The table below lists minimum direct gap and ionisation energy for 14 films that contain arsenic. All values were calculated with PBEsol+D3 in GPAW. Geometry relaxation was done with a different method, PBE, before these calculations.

```
crystal               crystal structure                     film  minimum direct gap (eV)  ionisation energy (eV)
Ga2AsN(11-20)                       R3m                    3.6 Å                     2.19                   5.365
AlGa3As2P2(010)                      Cm                    4.0 Å                     2.04                   5.468
AlGaInAs3(11-20)                   P3m1                    4.2 Å                     1.72                   5.399
Al3Ga3Sb3As2P(10-10)               P31m                   12.5 Å                     1.12                   4.774
GaAlAs2(11-20)                        –  10 Å, As at the surface                     1.02                   5.185
Al5Ga5As6P4(11-20)                    –   10 Å, P at the surface                     0.99                   5.309
In3AsP2(100)                      I-4m2                    6.4 Å                     0.98                   5.062
GaIn4As5(100)                      Imm2                    8.6 Å                     0.90                   4.879
In3Sb2As(100)                      Imm2                    9.2 Å                     0.78                   4.615
AlIn2AsP2(11-20)                   P3m1                    6.2 Å                     0.77                   5.272
In2AsP(11-20)                       R3m                   10.7 Å                     0.75                   5.036
GaInAs2(11-20)                      R3m                   10.6 Å                     0.70                   4.942
Al5Ga5Sb4As6(11-20)                   –  10 Å, Sb at the surface                     0.56                   4.665
GaInSbAs(11-20)                     R3m                    6.6 Å                     0.44                   4.744
```

AlGa3As2P2(010) has the highest ionisation energy in the table, at 5.468 eV. In3Sb2As(100) has the lowest, at 4.615 eV. The trend is positive. Crystals whose ionisation energy is higher usually show a larger minimum direct gap. The trend fails for AlIn2AsP2(11-20) and Al3Ga3Sb3As2P(10-10). Of the two, AlIn2AsP2(11-20) has the higher ionisation energy, at 5.272 eV against 4.774 eV. Yet its minimum direct gap of 0.77 eV is smaller than the 1.12 eV of Al3Ga3Sb3As2P(10-10).